### The minimum direct gap and density of crystals of space group Pnma

For 7 crystals of space group Pnma, the table gives the minimum direct gap and density. The values come from calculations with PBE, carried out in ABINIT 10.8.3.

```
crystal  minimum direct gap (eV)  density (g/cm³)
CaH2                        3.71              2.0
BaI2                        3.53              4.9
BaH2                        3.39              4.2
MgH2                        3.32              1.7
TiO2                        3.20              2.6
Na2S                        2.09              2.0
BaSi2                       0.88              3.6
```

Of all crystals in the table, BaI2 has the highest density, at 4.9 g/cm³. The lowest density belongs to MgH2, at 1.7 g/cm³. No clear trend links the minimum direct gap to the density here. For the 3 crystals that contain barium, the mean density is 4.2 g/cm³. It is 2.1 g/cm³ for all other crystals.